The table lists band gap and effective electron mass for 10 crystals that contain nitrogen, calculated with SCAN in VASP 6.6.1.

```
crystal    structure  band gap (eV)  electron mass (mₑ)
In3BN4          P3m1           0.38                 0.1
Sn3N4          I-43d           0.46                 0.1
Sr6BiSbN2      Fm-3m           0.48                 0.2
NaGeNO           R3m           0.69                 0.3
InAlN2         P-6m2           1.09                 0.2
NaNbN2          R-3m           1.09                 0.6
YGa3InN5        Imm2           1.16                 0.4
ScAl2GaN4     P4/mmm           1.22                 0.3
ScGaInN3        P3m1           2.03                 0.4
NaNO3           R-3c           3.52                 2.5
```

As a rule, where the band gap is larger, the effective electron mass is larger too. Compare ScAl2GaN4 with NaNbN2: the band gap of ScAl2GaN4 is larger at 1.22 eV (against 1.09 eV), but its effective electron mass of 0.3 mₑ is smaller than the 0.6 mₑ of NaNbN2.